This table holds calculated formation energy, density and volume per atom for 15 crystals of space group P4/mmm that contain oxygen. The calculations used PBE as implemented in VASP.

```
crystal,formation energy (eV/atom),density (g/cm³),volume per atom (Å³)
SrTiAl2O6,-2.612,4.687,10.1
Ba2ScNbO6,-3.071,5.858,14.4
Ca2ScBiO6,-2.235,5.046,14.2
ZrSnPb2O6,-1.917,8.323,14.4
NbSn2BiO6,-1.347,6.855,15.4
BaTi2PbO6,-2.691,6.967,12.8
SrCaPb2O6,-1.522,6.819,15.5
Ba2SrSn3O9,-2.172,6.617,14.4
BaSnSeO2,-1.439,6.048,20.2
TiMnPb2O6,-1.850,8.435,12.1
Sr2TiVO6,-2.954,5.152,11.9
LaYAl2O6,-3.256,5.888,10.7
Ti3SnPb2O9,-2.270,7.307,12.4
Ba2VNiO6,-2.125,6.237,12.8
Sr2VGaO6,-2.498,5.465,11.9
```

NbSn2BiO6 has the highest formation energy in the table (-1.347 eV/atom), and LaYAl2O6 has the lowest formation energy (-3.256 eV/atom). In most cases, the formation energy is higher where the volume per atom is larger. Compare Ba2ScNbO6 and TiMnPb2O6: volume per atom 14.4 Å³ against 12.1 Å³, formation energy -3.071 eV/atom against -1.850 eV/atom. Despite the larger volume per atom, Ba2ScNbO6 has the lower formation energy. Mean formation energy: -1.829 eV/atom for the 5 crystals that contain tin, -2.481 eV/atom for the rest. Ba2ScNbO6 (14.4 Å³) and Ca2ScBiO6 (14.2 Å³) match in volume per atom. Their formation energy differs: -3.071 eV/atom for Ba2ScNbO6, -2.235 eV/atom for Ca2ScBiO6.